**The distance to the site's neighbours, maximum gap near the Fermi level, change in volume per atom and substitution energy of selected silicon-doped crystals, as calculated**

Each row of the table corresponds to one of 6 silicon-doped crystals and gives its distance to the site's neighbours, maximum gap near the Fermi level, change in volume per atom and substitution energy. The values were calculated with PBE+D3(BJ) using GPAW 26.7.0.

<table>
<tr><th>crystal</th><th>crystal structure</th><th>defect</th><th>mean distance to neighbours (Å)</th><th>max. gap near the Fermi level (eV)</th><th>change in volume (%)</th><th>substitution energy (eV)</th></tr>
<tr><td>AlGa3P4</td><td>P-4m2</td><td>Si-doped, cell of 32 atoms</td><td>2.4060</td><td>1.30</td><td>0.55</td><td>1.837</td></tr>
<tr><td>Ga3InS4</td><td>P3m1</td><td>Si-doped, cell of 32 atoms</td><td>2.2755</td><td>1.03</td><td>−0.63</td><td>1.648</td></tr>
<tr><td>Ga8Se5S3</td><td>P3m1</td><td>Si-doped, cell of 48 atoms</td><td>2.3860</td><td>0.83</td><td>−0.70</td><td>1.716</td></tr>
<tr><td>Ga2SeS</td><td>P3m1</td><td>Si-doped, cell of 32 atoms</td><td>2.2704</td><td>0.80</td><td>−0.24</td><td>1.617</td></tr>
<tr><td>GaSe</td><td>P6_3/mmc</td><td>Si-doped, −0.8% biaxial strain in the (0001) plane, cell of 32 atoms</td><td>2.3904</td><td>0.75</td><td>−0.97</td><td>1.623</td></tr>
<tr><td>InS</td><td>P6_3/mmc</td><td>Si-doped, cell of 32 atoms</td><td>2.3156</td><td>0.59</td><td>−1.50</td><td>1.335</td></tr>
</table>

Looking at the maximum gap near the Fermi level and the substitution energy side by side, the two tend to increase together: a larger maximum gap near the Fermi level mostly comes with a higher substitution energy. Set against Si-doped Ga8Se5S3, Si-doped Ga3InS4 breaks the pattern: with 1.03 eV its maximum gap near the Fermi level is larger than the 0.83 eV of Si-doped Ga8Se5S3, but with 1.648 eV its substitution energy is lower than the 1.716 eV of Si-doped Ga8Se5S3. The substitution energy is highest for Si-doped AlGa3P4, with 1.837 eV, and lowest for Si-doped InS, with 1.335 eV.